The table lists minimum direct gap, volume per atom and density for 8 crystals of space group P4_32_12, calculated with r2SCAN in VASP. The calculations do not produce the mean atomic mass. The formula determines it.

| crystal | minimum direct gap (eV) | volume per atom (Å³) | mean atomic mass (u) | density (g/cm³) |
|---|---|---|---|---|
| Ba3Sn2 | 0.79 | 40.136 | 129.9 | 5.4 |
| Ge | 0.73 | 20.965 | 72.6 | 5.8 |
| CdP2 | 1.82 | 23.335 | 58.1 | 4.1 |
| Cu2S | 1.13 | 14.559 | 53.1 | 6.1 |
| GeO2 | 3.94 | 14.722 | 34.9 | 3.9 |
| SiO2 | 6.34 | 14.337 | 20.0 | 2.3 |
| CO2 | 7.54 | 7.530 | 14.7 | 3.2 |
| C | 5.88 | 5.622 | 12.0 | 3.5 |

The volume per atom ranges from 5.622 Å³ for C to 40.136 Å³ for Ba3Sn2. Across the table, mean atomic masses and volumes per atom mostly rise together. Compare Ge with CdP2: the mean atomic mass of Ge is higher at 72.6 u (against 58.1 u), but its volume per atom of 20.965 Å³ is smaller than the 23.335 Å³ of CdP2. The volume per atom climbs through the series CO2 7.530 Å³, SiO2 14.337 Å³, GeO2 14.722 Å³, one group step at a time.